A table of crystals of space group R-3m with their Debye temperature and volume per atom

Let us work through a set of 13 crystals of space group R-3m. Their Debye temperature and volume per atom were calculated with MACE 0.3.16 at the MACE-MPA-0 level and are listed below.

```
crystal      elastic Debye temperature (K)  volume per atom (Å³)
LaNd                                166.38                 36.23
GeSb2Te2Se2                         149.93                 27.36
ZrSn3S8                             269.85                 24.15
CdSnAs2                             220.74                 23.22
AgMo                                207.80                 16.46
Zr2Co3Os                            331.01                 14.66
Co4AgPd3                            369.58                 13.73
CoPt                                366.27                 13.71
MgZn3Sn2O8                          443.47                 11.88
Hf4NbN5                             460.15                 11.54
Zr3HfO8                             520.59                 11.30
Sc2AlGa2N5                          705.39                 10.17
Ti2CO                               737.20                 10.11
```

Reading down the volume per atom column, LaNd has the largest value at 36.23 Å³, and Ti2CO has the smallest at 10.11 Å³. Now compare Debye temperature with volume per atom. On the whole, the crystals with a higher Debye temperature are the ones whose volume per atom is smaller. Compare ZrSn3S8 and AgMo. ZrSn3S8 has the higher Debye temperature, 269.85 K against 207.80 K. But its volume per atom, 24.15 Å³, is larger than the 16.46 Å³ of AgMo. Among the crystals, 3 contain oxygen. Their volume per atom averages 11.10 Å³, and that of the other crystals averages 19.12 Å³. Whether every crystal here can actually be made is not something these calculations show. Some of them are known only on paper.